**Computed maximum zone-centre phonon frequency without LO shift, entropy at 298 K, elastic constant C11 and heat capacity at 300 K of crystals that contain magnesium**

All values in the table below are results of calculations with PET-OMAD-S in UPET. They give the maximum zone-centre phonon frequency without LO shift, entropy at 298 K, elastic constant C11 and heat capacity at 300 K of 14 crystals that contain magnesium.

| crystal | structure | max. phonon at Γ, no LO shift (cm⁻¹) | entropy at 298 K (J/(K·mol of atoms)) | C11 (GPa) | isobaric heat capacity at 300 K (J/(K·mol of atoms)) |
|---|---|---|---|---|---|
| MgGeN2 | R3m | 811 | 15.2 | 249 | 17.69 |
| MgS | wurtzite | 335 | 26.8 | 79 | 22.17 |
| CaMgGe2O6 | R-3 | 639 | 16.1 | 283 | 18.52 |
| BaMg2 | P6_3/mmc | 213 | 43.6 | 34 | 25.42 |
| MgAu | CsCl type | 205 | 40.5 | 104 | 24.67 |
| MgAgBi | half-Heusler | 158 | 44.6 | 63 | 25.26 |
| MgAlAg2 | Heusler | 247 | 37.8 | 95 | 24.69 |
| MgZn2O3 | P3m1 | 575 | 20.4 | 209 | 19.64 |
| BaMg2As2 | P-3m1 | 257 | 35.0 | 88 | 23.93 |
| MgTe | wurtzite | 259 | 39.1 | 52 | 23.50 |
| MgZn2S3 | P3m1 | 377 | 28.7 | 111 | 22.39 |
| Mg2SnS3 | P-3m1 | 344 | 31.3 | 116 | 23.89 |
| MgSc | CsCl type | 258 | 32.1 | 56 | 23.84 |
| MgBeSe2 | P3m1 | 498 | 28.4 | 89 | 21.91 |

A higher heat capacity at 300 K goes, as a rule, with a lower maximum zone-centre phonon frequency without LO shift. The tendency does not hold for Mg2SnS3 and MgTe. With a heat capacity at 300 K of 23.89 J/(K·mol of atoms), Mg2SnS3 exceeds MgTe (23.50 J/(K·mol of atoms)), but the maximum zone-centre phonon frequency without LO shift of Mg2SnS3, 344 cm⁻¹, is higher than that of MgTe, 259 cm⁻¹. The highest maximum zone-centre phonon frequency without LO shift in the table belongs to MgGeN2, with 811 cm⁻¹, and the lowest to MgAgBi, with 158 cm⁻¹.